### Calculated band gap and formation energy of crystals that contain sodium

For 18 crystals that contain sodium, the band gap and formation energy were calculated with PBE using GPAW, and the results are collected in the following table. Derived from the formula alone, the mean atomic mass is not a calculated result.

```
crystal     structure  mean atomic mass (u)  band gap (eV)  formation energy (eV/atom)
Na2SeO4          Fddd                    27            3.4                     -1.3410
NaLi2CuS2       P-6m2                    27            0.5                     -0.7376
NaMnP          P4/nmm                    36            0.0                     -0.4507
NaNbO2          P-6m2                    37            0.0                     -1.6449
NaNbO2           P3m1                    37            0.0                     -1.6713
Na2Zn          I4/mcm                    37            0.0                      0.0338
NaLaZr2O6          Cm                    44            3.5                     -3.1666
NaLaZr2O6        Imm2                    44            3.8                     -3.1860
NaLiBr2        P4/mmm                    47            2.9                     -1.4192
NaAgO          I4/mmm                    49            1.3                     -0.8141
NaZr2BiO6        Amm2                    51            3.3                     -2.5804
CsNaCl2          Cmcm                    57            4.7                     -1.9104
NaNbBi2O6        P4mm                    63            1.4                     -1.7158
Na4PdPtAs4       C2/m                    69            0.0                     -0.4308
BaNaZn2Ge2      P-6m2                    73            0.0                     -0.2527
KNa3Au8          P3m1                   140            0.0                     -0.3370
KNaAu4         P6_3mc                   142            0.0                     -0.3219
CsNaCd8Bi6       Pmmm                   144            0.0                     -0.0756
```

With 0.0338 eV/atom, Na2Zn shows the highest formation energy of the set, whereas NaLaZr2O6 (Imm2), at -3.1860 eV/atom, shows the lowest formation energy. In most cases, a crystal with a higher formation energy has a smaller band gap. An exception to the tendency is found in NaLi2CuS2 and NaNbO2 (P3m1), where the formation energy is higher for NaLi2CuS2 (-0.7376 eV/atom versus -1.6713 eV/atom) while the band gap of NaLi2CuS2 is larger (0.5 eV versus 0.0 eV). Taken on their own, the 3 crystals that contain zirconium give a mean formation energy of -2.9777 eV/atom, against -0.8726 eV/atom for the rest.